Lattice parameter a, lattice parameter b and density of crystals of space group P1 that contain tin: calculated values

We calculated the lattice parameter a, lattice parameter b and density of 8 crystals of space group P1 that contain tin with PET-MAD-S 1.6, running UPET 0.3.1, and the values are set out in the table below. The column with the mean atomic mass did not come from the calculations but from the formulas.

```
crystal,a (Å),b (Å),mean atomic mass (u),density (g/cm³)
HfSn3TeSe2S5,7.4857,7.5314,82,5.31
Si4Ge4SnPb3,7.3421,7.3409,95,5.94
ZrHf2SnSe8,6.5212,6.4979,100,7.09
AuPtGe7Sn,5.9997,6.0743,102,8.79
Si2Sn2Se7S,5.9168,6.4321,73,4.26
Be2SiSnSbAs3,5.5754,5.5881,64,4.85
Mg4SiGe2SnN8,5.1972,5.5488,31,4.34
Mg4Si2GeSnN8,5.1642,5.4811,29,4.05
```

The largest lattice parameter a in the table was that of HfSn3TeSe2S5, 7.4857 Å, and the smallest was that of Mg4Si2GeSnN8, 5.1642 Å. Where the lattice parameter b was larger, the lattice parameter a was mostly larger too. This did not hold for Si2Sn2Se7S and AuPtGe7Sn. The lattice parameter b of Si2Sn2Se7S was larger (6.4321 Å against 6.0743 Å), while its lattice parameter a was smaller (5.9168 Å against 5.9997 Å). Averaged over the 5 crystals that contain silicon, the lattice parameter a came to 5.8391 Å, against 6.6689 Å for the remaining crystals.